We ran r2SCAN-L calculations in VASP for 16 crystals that contain tantalum, and the table gives their density of states near the Fermi level, volume per atom, density and formation energy.

```
crystal    structure  DOS within 0.2 eV of the Fermi level (states/eV per atom)  volume per atom (Å³)  density (g/cm³)  formation energy (eV/atom)
Ta2AlW      P4_2/mmc                                                        1.2                  16.7             14.2                     -0.1142
Ta3Pd          Pm-3n                                                        1.1                  17.4             15.5                     -0.1197
TiTaN         P4/nmm                                                        0.8                  12.7             10.6                     -0.8587
Ta2VMo3       P4/mmm                                                        0.8                  16.1             12.1                     -0.1412
ZrTa2SiC4       P3m1                                                        0.6                  13.7              8.0                     -0.1100
TiTaMo4         Cmmm                                                        0.6                  16.2             10.5                     -0.1676
TaNbN         P4/nmm                                                        0.6                  13.2             12.1                     -0.7833
TaNbCN          Pmm2                                                        0.6                  11.2             11.1                     -0.8006
TaWMo4          Cmmm                                                        0.5                  16.2             12.8                     -0.0947
TiTa3N4        P-6m2                                                        0.5                  10.7             12.6                     -1.2014
Ta3Ir          Pm-3n                                                        0.4                  17.2             17.8                     -0.4779
TaCrN         P4/nmm                                                        0.4                  11.1             12.3                     -0.8295
TaC        rock salt                                                        0.3                  11.2             14.3                     -0.6787
TiTa2Si2      P4/mbm                                                        0.3                  15.4             10.1                     -0.6344
TaMoCN          Pmm2                                                        0.1                  10.7             11.7                     -0.7354
TaWCN           Pmm2                                                        0.1                  10.7             15.1                     -0.7154
```

For the density, the two ends of the table are ZrTa2SiC4 at 8.0 g/cm³ and Ta3Ir at 17.8 g/cm³. Knowing the volume per atom of a crystal in this table tells little about its density. Density is obtained by dividing the mean atomic mass by the volume per atom. Taking u and Å³ as units, the quotient times 1.6605 is the density in g/cm³. A mean density of 10.9 g/cm³ holds for the 4 crystals that contain titanium, compared with 13.1 g/cm³ for the others.